## Crystals that contain selenium: calculated density, mean nearest-neighbour distance and density of states near the Fermi level

Below are calculated values of the density, mean nearest-neighbour distance and density of states near the Fermi level for 8 crystals that contain selenium, obtained with PBEsol in Quantum ESPRESSO. The mean atomic mass listed in the table is taken from the formula rather than from the calculations.

```json
[
  {"crystal": "KNi2Se2 (I4/mmm)", "density (g/cm³)": 5.47, "mean atomic mass (u)": 62.9, "mean nearest-neighbour distance (Å)": 2.5378, "DOS within 0.2 eV of the Fermi level (states/eV per atom)": 1.1},
  {"crystal": "VPbSe3 (cubic perovskite)", "density (g/cm³)": 7.21, "mean atomic mass (u)": 99.0, "mean nearest-neighbour distance (Å)": 2.6256, "DOS within 0.2 eV of the Fermi level (states/eV per atom)": 0.9},
  {"crystal": "Rh3Pb2Se2 (R-3m)", "density (g/cm³)": 10.77, "mean atomic mass (u)": 125.9, "mean nearest-neighbour distance (Å)": 2.5487, "DOS within 0.2 eV of the Fermi level (states/eV per atom)": 0.5},
  {"crystal": "MgHfCu2Se4 (P-3m1)", "density (g/cm³)": 5.83, "mean atomic mass (u)": 80.7, "mean nearest-neighbour distance (Å)": 2.3298, "DOS within 0.2 eV of the Fermi level (states/eV per atom)": 0.5},
  {"crystal": "Cu3AsSe4 (I-42m)", "density (g/cm³)": 5.76, "mean atomic mass (u)": 72.7, "mean nearest-neighbour distance (Å)": 2.3722, "DOS within 0.2 eV of the Fermi level (states/eV per atom)": 0.3},
  {"crystal": "Cd3Te2Se (P-6m2)", "density (g/cm³)": 7.19, "mean atomic mass (u)": 111.9, "mean nearest-neighbour distance (Å)": 2.9311, "DOS within 0.2 eV of the Fermi level (states/eV per atom)": 0.3},
  {"crystal": "CdSnSeO2 (P4/mmm)", "density (g/cm³)": 6.51, "mean atomic mass (u)": 68.4, "mean nearest-neighbour distance (Å)": 2.3023, "DOS within 0.2 eV of the Fermi level (states/eV per atom)": 0.2},
  {"crystal": "TiPbSe3 (P4mm)", "density (g/cm³)": 6.17, "mean atomic mass (u)": 98.4, "mean nearest-neighbour distance (Å)": 2.5137, "DOS within 0.2 eV of the Fermi level (states/eV per atom)": 0.1}
]
```

Of all the crystals listed, Cd3Te2Se has the largest mean nearest-neighbour distance (2.9311 Å) and CdSnSeO2 the smallest (2.3023 Å). There is a general tendency for the mean nearest-neighbour distance to be larger where the mean atomic mass is higher. A counterexample is MgHfCu2Se4, whose mean atomic mass (80.7 u) is higher than that of KNi2Se2 (62.9 u) but whose mean nearest-neighbour distance (2.3298 Å) is smaller than the value for KNi2Se2 (2.5378 Å).